Results for crystals that contain gallium: effective hole masses

Below are effective hole masses for 17 crystals that contain gallium, as obtained from calculations with PBEsol in SIESTA 5.4.2. The crystal structures were relaxed with r2SCAN beforehand. Mean atomic mass is given for reference and is fixed by the formula of each crystal.

| crystal | structure | hole mass (mₑ) | mean atomic mass (u) |
|---|---|---|---|
| YGaO3 | Pnma | 1.13 | 41.33 |
| AlGa3TlP5 | R3m | 0.22 | 59.54 |
| Ga2CdSe4 | I-4 | 0.33 | 81.11 |
| Sc2GaIn2N5 | R3m | 0.45 | 45.93 |
| Li4Al3GaO8 | P1 | 3.34 | 19.15 |
| Li4AlGa3O8 | P1 | 1.23 | 24.49 |
| Sc2AlGaN4 | I-4 | 2.56 | 30.33 |
| Al2GaIn3N6 | Cm | 0.41 | 46.02 |
| Sc2GaIn3N6 | Cm | 0.94 | 49.01 |
| Ga8As5P3 | P2 | 0.13 | 64.08 |
| MgZnGa2In2O8 | Pm | 1.89 | 41.91 |
| Al2Ga6AsP7 | P3m1 | 0.31 | 47.75 |
| YSc2Ga2N5 | R3m | 0.49 | 38.83 |
| ScAl2Ga3N6 | P-4m2 | 0.79 | 32.68 |
| Mg2GaAgSe4 | Pmn2_1 | 0.48 | 67.76 |
| AlGa3InP5 | R3m | 0.27 | 50.58 |
| Sc6GaInN8 | C2 | 0.54 | 35.40 |

The data show a tendency for mean atomic mass to decrease as effective hole mass increases: entries with a larger effective hole mass mostly have a lower mean atomic mass. The tendency does not hold for MgZnGa2In2O8 compared with ScAl2Ga3N6. With effective hole mass values of 1.89 mₑ and 0.79 mₑ, their mean atomic masses are 41.91 u and 32.68 u, so the mean atomic mass of MgZnGa2In2O8 is higher. Mg2GaAgSe4 and Al2Ga6AsP7 also depart from the tendency. Mg2GaAgSe4 has the larger effective hole mass, 0.48 mₑ compared with 0.31 mₑ, but its mean atomic mass of 67.76 u is higher than the 47.75 u of Al2Ga6AsP7. The largest effective hole mass in the table belongs to Li4Al3GaO8 (3.34 mₑ), the smallest to Ga8As5P3 (0.13 mₑ).